Survey of crystals of space group R3m with respect to density and volume per atom

Calculations with PBEsol in VASP were carried out for 14 crystals of space group R3m. The table gives the resulting density and volume per atom. Mean atomic masses are included for reference. They follow from the formula and are not outputs of the calculations.

| crystal | mean atomic mass (u) | density (g/cm³) | volume per atom (Å³) |
|---|---|---|---|
| C3N4 | 13 | 2.38 | 9.16 |
| CrO2 | 28 | 4.64 | 10.01 |
| BAs | 43 | 5.22 | 13.64 |
| Al | 27 | 2.76 | 16.24 |
| Li4ScIn2 | 43 | 3.75 | 19.11 |
| Si7Ge | 34 | 2.74 | 20.41 |
| Si3Ge | 39 | 3.15 | 20.66 |
| SrO | 52 | 4.04 | 21.30 |
| CSO | 20 | 1.48 | 22.53 |
| Al3Ga5As8 | 64 | 4.69 | 22.79 |
| Ga8Sb3P5 | 67 | 4.84 | 23.12 |
| Ga8Sb5As3 | 87 | 5.49 | 26.32 |
| CsGeBr3 | 89 | 4.46 | 33.19 |
| NaI | 75 | 2.84 | 43.86 |

As a rule, the crystals whose mean atomic mass is higher are also those whose volume per atom is larger. The tendency is not without exceptions. Not every pair follows the trend, however. BAs has a higher mean atomic mass than CSO, with 43 u compared with 20 u, but its volume per atom of 13.64 Å³ is smaller than the 22.53 Å³ of CSO.